# Calculated band gaps for a set of crystals of space group P-3m1

VASP 6.6.1 calculations with optB86b-vdW give the band gaps of the 8 crystals of space group P-3m1 listed here. Geometries come from an earlier relaxation with PBE+D3(BJ). The mean atomic mass is not a calculated result but follows from the formula.

| crystal | mean atomic mass (u) | band gap (eV) |
|---|---|---|
| VMoS4 | 45.9 | 0.00 |
| W2TeSe3 | 122.0 | 0.41 |
| Ga2TeSe | 86.5 | 0.34 |
| WMoSe4 | 99.3 | 0.74 |
| VWS4 | 60.5 | 0.00 |
| VPt3Se8 | 105.7 | 0.00 |
| VSnS4 | 49.6 | 0.00 |
| WTeSe | 130.1 | 0.52 |

A mean band gap of 0.00 eV holds for the 4 crystals that contain vanadium, compared with 0.50 eV for the others. Crystals with a higher mean atomic mass mostly have a larger band gap as well. The trend does not hold for W2TeSe3 and WMoSe4: with a higher mean atomic mass (122.0 u against 99.3 u), W2TeSe3 has a smaller band gap (0.41 eV against 0.74 eV).